For 8 crystals that contain zinc, the volume per atom, density and elastic constant C33 were calculated with LDA using SIESTA, and the results are given in the table.

```
crystal     structure  volume per atom (Å³)  density (g/cm³)  C33 (GPa)
ZnGeAs2         I-42d                  22.4            5.347     102.97
Zn3Pd           P-6m2                  13.4            9.398     248.66
ZnPd           P4/mmm                  13.2           10.831     210.55
Zn5Hg2TeS6        R3m                  21.7            5.717     131.94
Zn2PBr            R3m                  22.2            4.524      61.18
Zn2SiSnP4         I-4                  20.1            4.142     131.16
Mg3ZnO4        P4/mmm                   9.2            4.561     317.54
ZnSnAs2         I-42d                  24.6            5.646      94.14
```

Crystals with a higher elastic constant C33 tend to have a smaller volume per atom. Counter to the trend, ZnGeAs2 shows a volume per atom of 22.4 Å³, which is larger than the 22.2 Å³ found for Zn2PBr, even though ZnGeAs2 has the higher elastic constant C33 (102.97 GPa against 61.18 GPa). Values of the elastic constant C33 range from 61.18 GPa for Zn2PBr to 317.54 GPa for Mg3ZnO4.